The density of states near the Fermi level, degree of spin polarisation near the Fermi level and net spin moment per atom of 9 crystals of two elements were calculated with PW91 by means of FLEUR MaX-R8.1. The values are reported in the table below. The crystal structures had been relaxed beforehand with PBEsol. The mean atomic mass is included for comparison. It is obtained from the formula rather than from the calculations.

```
crystal              DOS within 0.2 eV of the Fermi level (states/eV per atom)  degree of spin polarisation (%)  net moment per atom (μB)  mean atomic mass (u)
FeNi (CsCl type)                                                           1.5                            77.66                     1.734                    57
MnNi3 (P4/mmm)                                                             1.3                            39.92                     0.768                    58
MgRu2 (cubic Laves)                                                        1.2                             1.62                     0.316                    75
NbFe (Cmmm)                                                                0.8                             6.92                     0.745                    74
FeB (Pnma)                                                                 0.8                            75.26                     0.566                    33
FeGe (P6/mmm)                                                              0.8                            54.20                     0.650                    64
VSn2 (P6_422)                                                              0.7                            29.15                     0.163                    96
V3Se4 (C2/m)                                                               0.5                            14.17                     0.281                    67
MoO2 (I4_1/amd)                                                            0.5                            62.50                     0.614                    43
```

The highest degree of spin polarisation near the Fermi level in the table is found for FeNi (77.66 %), and the lowest degree of spin polarisation near the Fermi level for MgRu2 (1.62 %). The mean atomic mass tends to be lower where the degree of spin polarisation near the Fermi level is higher. An exception is provided by VSn2 and NbFe. The degree of spin polarisation near the Fermi level is higher for VSn2, at 29.15 % compared with 6.92 %, yet the mean atomic mass of VSn2 is higher, at 96 u compared with 74 u.